# Calculated electron affinity and surface energy for films that contain sulfur

The table below holds calculated values of electron affinity and surface energy for 15 films that contain sulfur. All of them come from r2SCAN runs in GPAW 26.7.0.

| crystal | crystal structure | film | electron affinity (eV) | surface energy (J/m²) |
|---|---|---|---|---|
| CdHgTeS(11-20) | R3m | 8.9 Å | 4.15 | 0.19 |
| PtS(101) | P4_2/mmc | 9.0 Å | 5.05 | 0.92 |
| KBiS2(11-20) | R-3m | 6.1 Å | 3.35 | 0.58 |
| Na3SbS4(001) | I-43m | 17.8 Å | 3.96 | 0.27 |
| MgZnSeS(11-20) | R3m | 6.0 Å | 3.16 | 0.49 |
| BaZrS3(100) | Pnma | 14.2 Å | 4.60 | 0.57 |
| Na4SeS(101) | P4/mmm | 3.8 Å | 1.39 | 0.29 |
| BPS4(100) | I-4 | 5.3 Å | 3.41 | 0.48 |
| Zn3SeS2(010) | Imm2 | 11.6 Å | 3.50 | 0.55 |
| AlGaS3(010) | Cc | 12.8 Å | 4.23 | 0.56 |
| Zr2HfS6(11-20) | P-3m1 | 9.4 Å | 4.88 | -0.15 |
| CdHgSeS(11-20) | R3m | 6.5 Å | 4.27 | 0.34 |
| CdZnS2(11-20) | R3m | 11.8 Å | 3.97 | 0.42 |
| Ag2S(010) | Cmcm | 3.5 Å | 3.36 | 0.21 |
| AgGaS2(110) | I-42d | 12.0 Å | 4.17 | 0.46 |

Knowing the surface energy tells us little about the electron affinity here. We split the table: the 4 crystals that contain selenium average 3.08 eV in electron affinity, the others 4.10 eV. Of all entries, PtS(101) reaches the largest electron affinity (5.05 eV), while Na4SeS(101) stays at the smallest (1.39 eV).